Crystals of four elements: net spin moment per atom and formation energy

For 9 crystals of four elements, the table gives the net spin moment per atom and formation energy, as calculated with PBE in CP2K.

```
crystal	net moment per atom (μB)	formation energy (eV/atom)
MnFe2CoPd2 (P2/m)	2.011	-0.0584
Mn2CoCuSb2 (R3m)	1.334	-0.0442
Al3Fe3S4O4 (R3m)	0.770	-1.1967
ScFeBiO (P4/nmm)	0.695	-1.3764
CoPb2TeO6 (Fm-3m)	0.300	-0.8392
Fe3CoNi2B6 (Amm2)	0.251	-0.3083
La2MgMoO6 (R-3)	0.200	-2.7359
La2AlRuO6 (R-3)	0.100	-2.6234
HfTi2VO8 (Cm)	0.083	-2.9887
```

Net spin moment per atom and formation energy mostly rise together: a larger net spin moment per atom usually means a higher formation energy. Al3Fe3S4O4 and Fe3CoNi2B6 go against this. Al3Fe3S4O4 has the larger net spin moment per atom (0.770 μB against 0.251 μB), yet its formation energy is lower: -1.1967 eV/atom against -0.3083 eV/atom. Of the crystals, 6 contain oxygen. Their mean net spin moment per atom is 0.358 μB, against 1.199 μB for the others. The net spin moment per atom is largest for MnFe2CoPd2 (2.011 μB) and smallest for HfTi2VO8 (0.083 μB).